# Crystals of space group Pmc2_1: density of states near the Fermi level and formation energy

I calculated the density of states near the Fermi level and formation energy for 8 crystals of space group Pmc2_1 with PBE, using CP2K, and list the results below. Note on the table: the mean atomic mass is taken from the formula and is not a calculated quantity.

<table>
<tr><th>crystal</th><th>DOS within 0.2 eV of the Fermi level (states/eV per atom)</th><th>mean atomic mass (u)</th><th>formation energy (eV/atom)</th></tr>
<tr><td>TaPt2Si</td><td>0.47</td><td>149.8</td><td>-0.592</td></tr>
<tr><td>PdPtSiGe</td><td>0.28</td><td>100.6</td><td>-0.479</td></tr>
<tr><td>CoPtGe2</td><td>0.27</td><td>99.8</td><td>-0.310</td></tr>
<tr><td>TiPtSiGe</td><td>0.62</td><td>85.9</td><td>-0.496</td></tr>
<tr><td>CoAuSi2</td><td>0.34</td><td>78.0</td><td>-0.201</td></tr>
<tr><td>ZrRuSi2</td><td>0.47</td><td>62.1</td><td>-0.530</td></tr>
<tr><td>HfTiB2</td><td>0.50</td><td>62.0</td><td>-0.831</td></tr>
<tr><td>CoNiSi2</td><td>0.35</td><td>43.4</td><td>-0.480</td></tr>
</table>

TiPtSiGe has the highest density of states near the Fermi level in the table, at 0.62 states/eV per atom, and CoPtGe2 the lowest, at 0.27 states/eV per atom. Where the formation energy is higher, the density of states near the Fermi level tends to be lower.

The tendency does not hold for TiPtSiGe and TaPt2Si. Although TiPtSiGe has the higher formation energy, -0.496 eV/atom compared with -0.592 eV/atom, its density of states near the Fermi level of 0.62 states/eV per atom is higher than the 0.47 states/eV per atom of TaPt2Si. I find a mean density of states near the Fermi level of 0.32 states/eV per atom for the 3 crystals that contain cobalt and of 0.47 states/eV per atom for the remainder.